## Films with (10-10) faces, calculated mean nearest-neighbour distance and surface energy

This table holds calculated mean nearest-neighbour distance and surface energy for 10 films with (10-10) faces. The method is PET-OMat-S, and the program is UPET.

| crystal | crystal structure | film | mean nearest-neighbour distance (Å) | surface energy (J/m²) |
|---|---|---|---|---|
| ZnSe(10-10) | wurtzite | 14.0 Å | 2.443 | 0.27 |
| ScMn2(10-10) | P6_3/mmc | 4.2 Å | 2.482 | 1.72 |
| TaC(10-10) | P6_3mc | 8.8 Å | 2.046 | 1.84 |
| MgTe(10-10) | NiAs type | 18.3 Å | 2.951 | 0.39 |
| Be2Fe(10-10) | P6_3/mmc | 3.6 Å | 2.141 | 2.84 |
| YAlNi(10-10) | P-62m | 18.1 Å | 2.649 | 1.39 |
| Hf3As2S3(10-10) | P-62m | 18.6 Å | 2.519 | 1.26 |
| NiPdSi(10-10) | P-62m | 10.6 Å | 2.349 | 1.67 |
| Ni3Sn(10-10) | P6_3/mmc | 9.1 Å | 2.509 | 1.32 |
| Zr2NbN3(10-10) | P-3m1 | 5.5 Å | 2.097 | 2.18 |

The largest mean nearest-neighbour distance belongs to MgTe(10-10) (2.951 Å), the smallest to TaC(10-10) (2.046 Å). By and large, the crystals with the higher surface energy are those with the smaller mean nearest-neighbour distance.

Compare YAlNi(10-10) with ZnSe(10-10). With 1.39 J/m², YAlNi(10-10) has the higher surface energy (against 0.27 J/m²), yet its mean nearest-neighbour distance of 2.649 Å is larger than the 2.443 Å of ZnSe(10-10). The tendency also fails for Be2Fe(10-10) and TaC(10-10). Although the surface energy of Be2Fe(10-10) is higher (2.84 J/m² against 1.84 J/m²), its mean nearest-neighbour distance is larger (2.141 Å against 2.046 Å).